Crystals that contain lead, calculated formation energy, volume per atom and maximum atomic spin moment

The table lists formation energy, volume per atom and maximum atomic spin moment for 9 crystals that contain lead, calculated with PBE+U in VASP. The mean atomic mass column comes from the formula, not from the calculations.

| crystal | structure | formation energy (eV/atom) | mean atomic mass (u) | volume per atom (Å³) | max. spin moment of an atom (μB) |
|---|---|---|---|---|---|
| Gd2Pd3Pb2 | Pbam | -0.53 | 150 | 22.89 | 6.9 |
| Gd2Cu2Pb | P4/mbm | -0.33 | 130 | 22.73 | 7.0 |
| Cs2Mn3PbF12 | R-3m | -2.90 | 48 | 18.05 | 4.2 |
| MnPbF5 | C2/c | -2.77 | 51 | 17.21 | 3.8 |
| NaMnPbF6 | P321 | -2.79 | 44 | 15.49 | 3.9 |
| V2Pb3O7 | Ccce | -1.96 | 70 | 14.10 | 1.0 |
| NaCoPbO4 | Cmcm | -1.40 | 50 | 14.01 | 2.9 |
| La3Cr5PbO14 | P321 | -2.52 | 48 | 13.94 | 2.9 |
| Zr2V6PbO18 | P-1 | -2.51 | 36 | 11.58 | 1.1 |

Volume per atom tends to be larger where maximum atomic spin moment is larger. One exception: the maximum atomic spin moment of La3Cr5PbO14 is larger than that of V2Pb3O7, 2.9 μB against 1.0 μB, yet its volume per atom, 13.94 Å³, is smaller than 14.10 Å³.

Gd2Cu2Pb has the largest maximum atomic spin moment at 7.0 μB. V2Pb3O7 has the smallest maximum atomic spin moment at 1.0 μB. Crystals that contain oxygen (4 of them) average 2.0 μB in maximum atomic spin moment. The others average 5.2 μB.